### Table of maximum zone-centre phonon frequency without LO shift, minimum optical phonon frequency and formation energy for crystals of space group P4mm

The table covers 12 crystals of space group P4mm. Their maximum zone-centre phonon frequency without LO shift, minimum optical phonon frequency and formation energy were not measured but calculated, using PBEsol as implemented in VASP. Mean atomic masses were taken from the formulas, not from the calculations.

| crystal | max. phonon at Γ, no LO shift (cm⁻¹) | mean atomic mass (u) | min. optical phonon at Γ (cm⁻¹) | formation energy (eV/atom) |
|---|---|---|---|---|
| SrCaTiSnO6 | 777.3 | 39.0 | -103.4 | -2.74 |
| SrTi2SnO6 | 797.9 | 39.8 | -100.7 | -2.81 |
| Y2ScInN4 | 605.0 | 49.2 | 31.2 | -1.38 |
| ZnAlCd | 278.4 | 68.3 | 37.5 | 0.10 |
| CsY2AsC | 347.5 | 79.5 | 43.1 | -0.33 |
| SrHfSb2Te2 | 153.9 | 127.5 | 51.2 | -0.76 |
| TaMo2SbN2 | 552.4 | 87.1 | 53.4 | -0.16 |
| LiZnAl | 348.4 | 33.1 | 107.0 | 0.01 |
| AlGaIrRu | 359.3 | 97.5 | 110.9 | -0.62 |
| CaTiO3 | 651.7 | 27.2 | 134.8 | -3.23 |
| NbAlCoCu | 329.8 | 60.6 | 151.7 | -0.27 |
| Ti2CuAg | 303.1 | 66.8 | 153.2 | -0.09 |

Where the maximum zone-centre phonon frequency without LO shift was higher, the formation energy was mostly lower. Not every pair followed it. LiZnAl had a higher maximum zone-centre phonon frequency without LO shift than SrHfSb2Te2 (348.4 cm⁻¹ against 153.9 cm⁻¹), but a formation energy of 0.01 eV/atom, which was higher than the -0.76 eV/atom of SrHfSb2Te2.

A negative frequency in the phonon table stood for an imaginary one, which meant that the structure was not stable in this form. Calculations of this kind do not show whether a crystal can be made, and some of the crystals here exist only on paper.